Calculated maximum zone-centre phonon frequency without LO shift, formation energy and minimum optical phonon frequency of crystals of space group C2 that contain oxygen

None of the numbers below were measured. The maximum zone-centre phonon frequency without LO shift, formation energy and minimum optical phonon frequency of these 10 crystals of space group C2 that contain oxygen were calculated with MACE-MPA-0+D3(BJ) in MACE.

| crystal | max. phonon at Γ, no LO shift (cm⁻¹) | formation energy (eV/atom) | min. optical phonon at Γ (cm⁻¹) |
|---|---|---|---|
| LaLuTa2O8 | 794.40 | -3.470 | 94.24 |
| MgGe3O7 | 856.59 | -2.059 | -122.78 |
| Rb2Ag2SiGeO6 | 945.44 | -1.680 | 21.07 |
| InAgP2O6 | 966.60 | -1.670 | -56.95 |
| InCuP2O6 | 1006.35 | -1.611 | -77.74 |
| TiSi2SnO8 | 1025.64 | -2.618 | 52.04 |
| Si2GePbO8 | 1029.97 | -2.101 | 69.75 |
| GeC3O8 | 1150.77 | -1.200 | 114.22 |
| GeCO4 | 1757.19 | -1.488 | -35.45 |
| RbCuH2O2 | 3542.24 | -1.077 | -81.63 |

- A higher formation energy mostly comes with a higher maximum zone-centre phonon frequency without LO shift.
- Rb2Ag2SiGeO6 and TiSi2SnO8 go against this trend. Rb2Ag2SiGeO6 has the higher formation energy (-1.680 eV/atom against -2.618 eV/atom), yet its maximum zone-centre phonon frequency without LO shift is lower, at 945.44 cm⁻¹ against 1025.64 cm⁻¹.
- Likewise, InAgP2O6 has a higher formation energy than Si2GePbO8 (-1.670 eV/atom and -2.101 eV/atom respectively), yet its maximum zone-centre phonon frequency without LO shift is lower: 966.60 cm⁻¹, compared with 1029.97 cm⁻¹ for Si2GePbO8.
- Of all the crystals here, RbCuH2O2 has the highest formation energy (-1.077 eV/atom) and LaLuTa2O8 the lowest (-3.470 eV/atom).

A quick word on reading the table: a negative number in the phonon frequency column stands for an imaginary frequency. That means the structure is not stable in the form shown here.